### Calculated volume per atom, bulk modulus and Poisson's ratio of crystals that contain antimony

Calculated values of volume per atom, bulk modulus and Poisson's ratio for 13 crystals that contain antimony are collected in the table. The calculations used PET-OMat-S in UPET.

| crystal | structure | volume per atom (Å³) | bulk modulus (GPa) | Poisson's ratio |
|---|---|---|---|---|
| CuRhSbAs | P3m1 | 18.23 | 101.8 | 0.4153 |
| Cu3SbTe4 | Pmm2 | 28.55 | 47.7 | 0.4100 |
| MnNi2Sb | P4_2/mmc | 14.39 | 120.6 | 0.3848 |
| Ca2SbBr | P-6m2 | 38.22 | 26.4 | 0.3317 |
| Co3Cu3Sb2 | Amm2 | 13.57 | 123.3 | 0.3295 |
| La4BiSb3 | Pm-3m | 35.58 | 47.5 | 0.2760 |
| Ga2In4Sb3As3 | Pmn2_1 | 30.83 | 44.3 | 0.2710 |
| Al4SbAsP2 | Amm2 | 23.67 | 67.1 | 0.2665 |
| AlGaIn2SbAs3 | Pmm2 | 28.02 | 50.9 | 0.2651 |
| Al4Sb3As | R3m | 28.51 | 52.0 | 0.2603 |
| Al2Ga2InSb5 | R3m | 31.37 | 42.6 | 0.2590 |
| Al3SbAs2 | P3m1 | 25.68 | 59.0 | 0.2583 |
| GaSb | wurtzite | 30.04 | 43.5 | 0.2398 |

Of the crystals in the table, Ca2SbBr has the largest volume per atom, 38.22 Å³, and Co3Cu3Sb2 the smallest volume per atom, 13.57 Å³. A tendency is clear: where the volume per atom is larger, the bulk modulus is mostly lower. Compare La4BiSb3 with GaSb: La4BiSb3 has the larger volume per atom, 35.58 Å³ against 30.04 Å³, and still its bulk modulus (47.5 GPa) is higher than that of GaSb (43.5 GPa). On average, the volume per atom is 20.12 Å³ for the 3 crystals that contain copper and 28.63 Å³ for the others. These calculations say nothing about whether each crystal can be made, and a few exist only on paper.